This memo covers 10 cadmium-doped crystals. For each one the table gives density of states near the Fermi level, change in volume per atom and distance to the site's neighbours, as calculated with PBEsol in GPAW 26.7.0.

```
crystal   crystal structure                      defect  DOS within 0.4 eV of the Fermi level (states/eV per atom)  change in volume (%)  mean distance to neighbours (Å)
AlRu              CsCl type  Cd-doped, cell of 32 atoms                                                        0.8                   1.3                           2.6402
Li                      hcp  Cd-doped, cell of 48 atoms                                                        0.5                  -1.3                           2.9704
MgGa3              P6_3/mmc  Cd-doped, cell of 24 atoms                                                        0.4                   1.0                           2.9761
Na4MgAu                I422  Cd-doped, cell of 24 atoms                                                        0.4                  -0.8                           2.7624
LiAl2Rh             Heusler  Cd-doped, cell of 32 atoms                                                        0.4                   1.4                           2.6613
Li2GaAu               F-43m  Cd-doped, cell of 32 atoms                                                        0.3                   1.5                           2.7301
Ga                     Cmce  Cd-doped, cell of 32 atoms                                                        0.2                   0.8                           2.7446
SrAl2Si2              P-3m1  Cd-doped, cell of 30 atoms                                                        0.2                   1.0                           2.6436
InBi            zinc blende  Cd-doped, cell of 32 atoms                                                        0.2                  -0.6                           2.8482
AlB2                 P6/mmm  Cd-doped, cell of 24 atoms                                                        0.1                   3.8                           2.4777
```

- The largest distance to the site's neighbours in the table belongs to Cd-doped MgGa3, at 2.9761 Å, and the smallest to Cd-doped AlB2, at 2.4777 Å.
- Sorting by change in volume per atom mostly sorts by distance to the site's neighbours in reverse: crystals with a larger change in volume per atom generally show a smaller distance to the site's neighbours.
- The trend breaks for Cd-doped MgGa3 and Cd-doped Na4MgAu. With 1.0 % against -0.8 %, the change in volume per atom of Cd-doped MgGa3 is larger, while its distance to the site's neighbours of 2.9761 Å is larger than the 2.7624 Å of Cd-doped Na4MgAu.
- Another exception is Cd-doped Li2GaAu compared with Cd-doped AlRu. Cd-doped Li2GaAu has the larger change in volume per atom (1.5 % against 1.3 %), yet its distance to the site's neighbours of 2.7301 Å is larger than the 2.6402 Å of Cd-doped AlRu.
- Taking the 4 crystals that contain aluminium as one group, their mean distance to the site's neighbours is 2.6057 Å, while the rest of the table averages 2.8386 Å.